### Computed lattice parameter a and density for crystals of the CsCl type

For 18 crystals of the CsCl type we calculated the lattice parameter a and density with r2SCAN, using VASP 6.6.1. The results are collected in the table below.

```
crystal  a (Å)  density (g/cm³)
NaI      4.035             3.79
InCl     3.807             4.52
YP       3.475             4.74
SrSe     3.807             5.01
InBr     3.970             5.17
YCu      3.469             6.07
AgCl     3.393             6.09
LiAg     3.145             6.13
InF      3.305             6.16
TiZn     3.125             6.16
GaTe     3.685             6.55
ZnO      2.652             7.25
TiTc     3.093             8.18
NiMo     2.974             9.77
TiPt     3.165            12.73
VPt      3.117            13.50
HfAu     3.376            16.21
AuPt     3.205            19.78
```

Sorting by lattice parameter a and by density gives broadly opposite orders, since crystals with a larger lattice parameter a tend to have a lower density. AuPt and ZnO go against this tendency. The lattice parameter a of AuPt (3.205 Å) is larger than that of ZnO (2.652 Å), yet its density (19.78 g/cm³) is higher than the density of ZnO (7.25 g/cm³). A second exception is HfAu, which has a larger lattice parameter a than TiZn (3.376 Å against 3.125 Å), yet its density is higher than that of TiZn (16.21 g/cm³ against 6.16 g/cm³). TiPt and AuPt have nearly the same lattice parameter a (3.165 Å and 3.205 Å), but clearly different density: 12.73 g/cm³ against 19.78 g/cm³. The largest lattice parameter a in the table belongs to NaI, and the smallest lattice parameter a belongs to ZnO.